Table of volume per atom, effective hole mass, density and minimum direct gap for crystals of two elements

Calculated volume per atom, effective hole mass, density and minimum direct gap of 6 crystals of two elements (r2SCAN, GPAW 26.7.0).

<table>
<tr><th>crystal</th><th>volume per atom (Å³)</th><th>hole mass (mₑ)</th><th>density (g/cm³)</th><th>minimum direct gap (eV)</th></tr>
<tr><td>KN3 (P4/mmm)</td><td>16.99</td><td>2.0</td><td>2.0</td><td>4.092</td></tr>
<tr><td>TlCl (zinc blende)</td><td>44.93</td><td>1.7</td><td>4.4</td><td>3.550</td></tr>
<tr><td>TlI (zinc blende)</td><td>61.15</td><td>1.2</td><td>4.5</td><td>3.099</td></tr>
<tr><td>GeSe2 (P3_121)</td><td>27.32</td><td>0.8</td><td>4.7</td><td>1.555</td></tr>
<tr><td>CuI (zinc blende)</td><td>27.73</td><td>0.5</td><td>5.7</td><td>1.617</td></tr>
<tr><td>Fe2Ge3 (P-4c2)</td><td>13.41</td><td>0.3</td><td>8.2</td><td>0.321</td></tr>
</table>

The order by density is the exact reverse of the order by effective hole mass. The density ranges from 2.0 g/cm³ for KN3 to 8.2 g/cm³ for Fe2Ge3.